For 19 crystals that contain aluminium we calculated the mean nearest-neighbour distance and density with PBEsol in GPAW, and the table collects the results. Keep in mind that the mean atomic mass comes from the formula, not from the calculations. One caution: from calculations like these we cannot tell whether all of these crystals can be made, and some of them exist only on paper.

| crystal | mean atomic mass (u) | mean nearest-neighbour distance (Å) | density (g/cm³) |
|---|---|---|---|
| SrAl2InAs (P3m1) | 66.3 | 2.779 | 4.365 |
| Li2AlAg (F-43m) | 37.2 | 2.705 | 4.052 |
| Al2GaInSb4 (Pm) | 90.7 | 2.672 | 4.992 |
| V2Al5 (P4/mbm) | 33.8 | 2.668 | 3.619 |
| Li2AlPd (F-43m) | 36.8 | 2.623 | 4.399 |
| CeAl2Ir2 (I4/mmm) | 115.7 | 2.603 | 10.706 |
| YAlSe3 (Imma) | 70.6 | 2.589 | 5.114 |
| YAl8Fe4 (I4/mmm) | 40.6 | 2.566 | 4.725 |
| AlCuPt (P3m1) | 95.2 | 2.550 | 11.373 |
| AlPtMo6 (P-4m2) | 99.7 | 2.527 | 10.979 |
| Al3CoPtRh (Immm) | 73.0 | 2.525 | 9.294 |
| Al2Se3 (R-3c) | 58.2 | 2.518 | 4.735 |
| AlCu (P2_1/m) | 45.3 | 2.510 | 5.538 |
| Al3Ga2InAs6 (P3m1) | 65.4 | 2.477 | 4.567 |
| Sc6AlB2Sb (P4/mmm) | 44.0 | 2.476 | 3.781 |
| Al2Ni (C2/m) | 37.6 | 2.476 | 4.669 |
| Al2In2SeS3 (Pm) | 57.3 | 2.439 | 4.306 |
| AlBiO3 (cubic perovskite) | 56.8 | 2.036 | 8.864 |
| MgAl2O4 (spinel) | 20.3 | 1.932 | 3.518 |

If you scan the mean nearest-neighbour distance column, the top value belongs to SrAl2InAs with 2.779 Å and the bottom value to MgAl2O4 with 1.932 Å. In this table there is no clear connection between the mean nearest-neighbour distance and the mean atomic mass. AlPtMo6 (2.527 Å) and Al2Se3 (2.518 Å) are close in mean nearest-neighbour distance. In mean atomic mass they are clearly apart, at 99.7 u and 58.2 u.